# Bulk modulus, linear thermal expansion coefficient at 300 K, longitudinal speed of sound and mean nearest-neighbour distance across crystals of space group P4/mmm

Below are 13 crystals of space group P4/mmm. For each one, the table gives bulk modulus, linear thermal expansion coefficient at 300 K, longitudinal speed of sound and mean nearest-neighbour distance. The values come from PET-OMAD-S calculations in UPET.

```
crystal  bulk modulus (GPa)  linear thermal expansion at 300 K (×10⁻⁶/K)  longitudinal speed of sound (km/s)  mean nearest-neighbour distance (Å)
CaMgS2                66.69                                        17.89                                6.88                               2.7178
Mg4SiGe               50.80                                        15.61                                6.30                               2.7423
PdRu                 262.10                                        10.13                                5.91                               2.6743
PtRh                 280.21                                         8.94                                5.08                               2.7168
Mg4GeSn               44.72                                        18.15                                4.92                               2.8110
La2PS                 76.40                                        14.16                                4.50                               2.9479
TaPt                 236.00                                         7.69                                4.49                               2.7913
Sr2TeS                45.23                                        19.20                                4.27                               3.1604
La2PSe                67.70                                        15.56                                4.05                               2.9982
AgPt                 181.36                                        12.49                                4.00                               2.7557
La2PTe                65.95                                        18.30                                3.88                               3.0989
CaPbSe2               47.80                                        18.77                                3.64                               3.0019
K2BrCl                16.00                                        42.16                                3.36                               3.2040
```

CaMgS2 has the highest longitudinal speed of sound, at 6.88 km/s. K2BrCl has the lowest, at 3.36 km/s. There is a tendency here. A larger mean nearest-neighbour distance mostly means a lower longitudinal speed of sound. The tendency does not hold for La2PS and AgPt. The mean nearest-neighbour distance is 2.9479 Å for La2PS and 2.7557 Å for AgPt. The longitudinal speed of sound is 4.50 km/s for La2PS and 4.00 km/s for AgPt, so higher for La2PS. Compare also CaMgS2 with PdRu. The mean nearest-neighbour distance is larger for CaMgS2 (2.7178 Å) than for PdRu (2.6743 Å). The longitudinal speed of sound of CaMgS2 (6.88 km/s) is nevertheless higher than that of PdRu (5.91 km/s). CaMgS2 and PtRh have nearly the same mean nearest-neighbour distance: 2.7178 Å and 2.7168 Å. Their longitudinal speed of sound differs clearly: 6.88 km/s against 5.08 km/s.